The table gives band gaps for 13 crystals of two elements, calculated with HSE03 in VASP 6.6.1. The structures had been relaxed beforehand with r2SCAN+D3(BJ). Unlike the other columns, mean atomic mass follows from the formula alone.

```
crystal    structure  mean atomic mass (u)  band gap (eV)
HgI           I4/mmm                   164           2.07
TiTe2       P6_3/mmc                   101           0.00
ZrSe2      CdI2 type                    83           0.79
ZrSe2         Pca2_1                    83           1.09
PtO2       CdI2 type                    76           2.63
ZnSe        wurtzite                    72           2.35
ZnSe     zinc blende                    72           2.31
ScCl3            R-3                    38           4.90
AlCl3            R-3                    33           6.60
BeCl2           Ibam                    27           7.64
BeS            P-3m1                    21           4.28
BeS         wurtzite                    21           4.39
BeS      zinc blende                    21           3.85
```

- Of the crystals listed, BeCl2 has the largest band gap (7.64 eV). The smallest belongs to TiTe2 (0.00 eV).
- As a rule, though with exceptions, a crystal with a higher mean atomic mass here has a smaller band gap.
- Not every pair follows the tendency. ScCl3 has a higher mean atomic mass than BeS (zinc blende) (38 u and 21 u), but its band gap is larger (4.90 eV and 3.85 eV).
- The 3 crystals that contain chlorine have a mean band gap of 6.38 eV. The others average 2.38 eV.